Table of maximum gap near the Fermi level and maximum atomic spin moment for gallium-doped crystals that contain nitrogen

The table below lists the maximum gap near the Fermi level and maximum atomic spin moment of 6 gallium-doped crystals that contain nitrogen, all of which I calculated with PBE in GPAW 26.7.0. Before these calculations I relaxed the crystal structures with a different method, PBEsol.

```
crystal    crystal structure                      defect  max. gap near the Fermi level (eV)  max. spin moment of an atom (μB)
SiGeSnN4                  Cc  Ga-doped, cell of 28 atoms                                1.73                              0.06
SiGe5N8                F-43m  Ga-doped, cell of 28 atoms                                2.05                              0.05
Ge2SiN4                I-42d  Ga-doped, cell of 28 atoms                                2.51                              0.04
Mg2SiGeN4               P2_1  Ga-doped, cell of 32 atoms                                3.24                              0.07
SiGeN2O                   Cm  Ga-doped, cell of 30 atoms                                3.34                              0.08
Si3N4                  I-43d  Ga-doped, cell of 28 atoms                                3.93                              0.04
```

Between maximum atomic spin moment and maximum gap near the Fermi level there is no evident link in these data.